## Calculated outward shift of the neighbours, defect formation energy and maximum shift of a host atom of point defects in crystals that contain magnesium

This table holds outward shift of the neighbours, defect formation energy and maximum shift of a host atom of 10 point defects in crystals that contain magnesium, all worked out by calculation in MACE 0.3.16 with MACE-MPA-0.

```
crystal    crystal structure                                                                        defect  mean outward shift of neighbours (Å)  defect formation energy (eV)  max. shift of a host atom (Å)
MgTiAl2O6              P-3m1                                                  Mg vacancy, cell of 39 atoms                                 0.173                         9.099                           0.18
CaMgO4                P2_1/c                                           Ca-on-Mg antisite, cell of 24 atoms                                 0.158                        -0.552                           0.17
Mg5Te3Se2               C2/m                                    Te vacancy (site 2 of 2), cell of 39 atoms                                 0.156                         2.324                           0.21
MgZnO2                  R-3m        Zn vacancy, −1.6% biaxial strain in the (0001) plane, cell of 27 atoms                                 0.115                         3.610                           0.12
Mg5ZnO6                 C2/m                                    Mg vacancy (site 1 of 3), cell of 23 atoms                                 0.115                         7.137                           0.13
MgSc2O4               spinel                                                   O vacancy, cell of 27 atoms                                 0.092                         7.059                           0.11
MgCuSb                 I-4m2  Cu-on-Sb antisite, −1.5% biaxial strain in the (001) plane, cell of 24 atoms                                 0.004                         1.334                           0.18
Mg4ZnCdO6               P2/m                                     O vacancy (site 2 of 4), cell of 23 atoms                                -0.038                         4.665                           0.32
MgAl2            cubic Laves                                                  Al vacancy, cell of 47 atoms                                -0.076                         0.397                           0.08
Mg2TeS                  P3m1                           Mg vacancy (next to 1 S and 3 Te), cell of 35 atoms                                -0.152                         2.929                           0.22
```

At the top of the range in maximum shift of a host atom stands the O vacancy in Mg4ZnCdO6, with 0.32 Å. At the bottom stands the Al vacancy in MgAl2, with 0.08 Å. There is no clear relation between the maximum shift of a host atom and the outward shift of the neighbours in this table.

Defect energies here are for neutral defects, with atoms exchanged with the pure elements.